# The lattice parameter c, elastic constant C13 and band gap of crystals of space group I-42m

For 16 crystals of space group I-42m, the table gives the lattice parameter c, elastic constant C13 and band gap. These are calculated values, obtained with r2SCAN in the unnamed code.

| crystal | c (Å) | C13 (GPa) | band gap (eV) |
|---|---|---|---|
| TaCu3S4 | 10.557 | 73.64 | 0.753 |
| Cu3AsS4 | 10.482 | 67.90 | 0.000 |
| Cu2ZnSnS4 | 10.853 | 63.86 | 0.334 |
| Cu2HgSiSe4 | 10.880 | 56.04 | 0.225 |
| ZnAl2SiAs4 | 11.131 | 55.87 | 1.637 |
| ZnGa2SiAs4 | 11.127 | 52.87 | 1.281 |
| Au2HgSiTe4 | 12.272 | 46.77 | 0.000 |
| Mg2GaAgSe4 | 11.331 | 45.71 | 2.000 |
| Cu2HgSiTe4 | 11.845 | 44.23 | 0.296 |
| Na3BiO4 | 10.124 | 41.97 | 2.064 |
| Zn2AlAgTe4 | 12.213 | 40.06 | 1.583 |
| Ag2HgSiTe4 | 12.650 | 38.91 | 0.208 |
| Ca2GaAgSe4 | 12.151 | 38.68 | 1.749 |
| Ga4GeSb2Se | 11.909 | 38.43 | 0.327 |
| Li2HgSiSe4 | 11.530 | 28.37 | 1.599 |
| Li2HgSiTe4 | 12.621 | 21.81 | 1.156 |

As a rule, the lattice parameter c is smaller where the elastic constant C13 is higher, with some exceptions. Compare ZnAl2SiAs4 and Na3BiO4. The elastic constant C13 is higher for ZnAl2SiAs4 (55.87 GPa against 41.97 GPa), but the lattice parameter c of ZnAl2SiAs4 is larger (11.131 Å against 10.124 Å), contrary to the trend. In the series Cu2HgSiTe4 44.23 GPa, Ag2HgSiTe4 38.91 GPa, Au2HgSiTe4 46.77 GPa, with one element changing down its group, the elastic constant C13 does not follow a single direction. The elastic constant C13 is highest for TaCu3S4, with 73.64 GPa, and lowest for Li2HgSiTe4, with 21.81 GPa. Crystals that contain sulfur, 3 in this table, average 68.47 GPa in elastic constant C13, while the others average 42.29 GPa.